Band gap, electron affinity and ionisation energy of films with (10-10) faces that contain phosphorus

The band gap, electron affinity and ionisation energy listed here for 6 films with (10-10) faces that contain phosphorus are calculated values. We obtained them with AM05 in SIESTA. All crystal structures were first relaxed with PBEsol, and the calculations were then done on those structures.

| crystal | crystal structure | film | band gap (eV) | electron affinity (eV) | ionisation energy (eV) |
|---|---|---|---|---|---|
| Ga3AsP2(10-10) | – | 10 Å, As at the surface | 1.002 | 3.7 | 4.66 |
| GaP(10-10) | – | 10 Å, P at the surface | 1.387 | 3.7 | 5.11 |
| AlP(10-10) | wurtzite | 13.4 Å | 1.684 | 3.8 | 5.46 |
| In6SbAs3P2(10-10) | P31m | 12.9 Å | 0.993 | 3.8 | 4.84 |
| Ga3P2N(10-10) | – | 10 Å, N at the surface | 0.869 | 4.0 | 4.91 |
| BP(10-10) | wurtzite | 11.0 Å | 0.491 | 4.3 | 4.82 |

AlP(10-10) has the largest band gap in the table, at 1.684 eV. The smallest band gap belongs to BP(10-10), at 0.491 eV. As a rule, the band gap is smaller where the electron affinity is larger. This is a tendency, not a strict law. Compare AlP(10-10) with Ga3AsP2(10-10). Although AlP(10-10) has the larger electron affinity (3.8 eV, against 3.7 eV), its band gap of 1.684 eV is larger than the 1.002 eV of Ga3AsP2(10-10).